Crystals of space group R-3c that contain oxygen: calculated band gap on the k-point mesh and formation energy

Below are band gap on the k-point mesh and formation energy of 15 crystals of space group R-3c that contain oxygen. They come from PBE+U calculations run in VASP. Zero stands for any gap under 0.1 eV.

```json
[
  {"crystal": "Ca3ScCrO6", "gap on the k-point mesh (eV)": 3.5, "formation energy (eV/atom)": -3.249},
  {"crystal": "Ca3CrGaO6", "gap on the k-point mesh (eV)": 2.7, "formation energy (eV/atom)": -2.814},
  {"crystal": "Mg4MnO6", "gap on the k-point mesh (eV)": 2.6, "formation energy (eV/atom)": -2.553},
  {"crystal": "Ca3MnNiO6", "gap on the k-point mesh (eV)": 2.4, "formation energy (eV/atom)": -2.597},
  {"crystal": "Ba3NaVO6", "gap on the k-point mesh (eV)": 2.1, "formation energy (eV/atom)": -2.773},
  {"crystal": "Sr3GdRhO6", "gap on the k-point mesh (eV)": 2.1, "formation energy (eV/atom)": -2.900},
  {"crystal": "Zn2FeO3F", "gap on the k-point mesh (eV)": 1.9, "formation energy (eV/atom)": -1.729},
  {"crystal": "Ca3CrRhO6", "gap on the k-point mesh (eV)": 1.8, "formation energy (eV/atom)": -2.604},
  {"crystal": "Ca3CoBiO6", "gap on the k-point mesh (eV)": 1.7, "formation energy (eV/atom)": -2.436},
  {"crystal": "Ca3VMnO6", "gap on the k-point mesh (eV)": 1.3, "formation energy (eV/atom)": -2.897},
  {"crystal": "Ca3Co2O6", "gap on the k-point mesh (eV)": 0.8, "formation energy (eV/atom)": -2.422},
  {"crystal": "Sr3NiRuO6", "gap on the k-point mesh (eV)": 0.0, "formation energy (eV/atom)": -2.364},
  {"crystal": "Sr3FeSbO6", "gap on the k-point mesh (eV)": 0.0, "formation energy (eV/atom)": -2.438},
  {"crystal": "NiCu3O3", "gap on the k-point mesh (eV)": 0.0, "formation energy (eV/atom)": -0.617},
  {"crystal": "Sr3FeNiO6", "gap on the k-point mesh (eV)": 0.0, "formation energy (eV/atom)": -2.350}
]
```

Crystals with a higher formation energy mostly have a smaller band gap on the k-point mesh. Mg4MnO6 and Ca3VMnO6 go against the tendency. The formation energy is higher for Mg4MnO6, at -2.553 eV/atom against -2.897 eV/atom. Its band gap on the k-point mesh is still larger, at 2.6 eV against 1.3 eV. A further exception is Zn2FeO3F compared with Sr3FeSbO6. The formation energy of Zn2FeO3F is higher: -1.729 eV/atom versus -2.438 eV/atom. Its band gap on the k-point mesh is still larger: 1.9 eV versus 0.0 eV.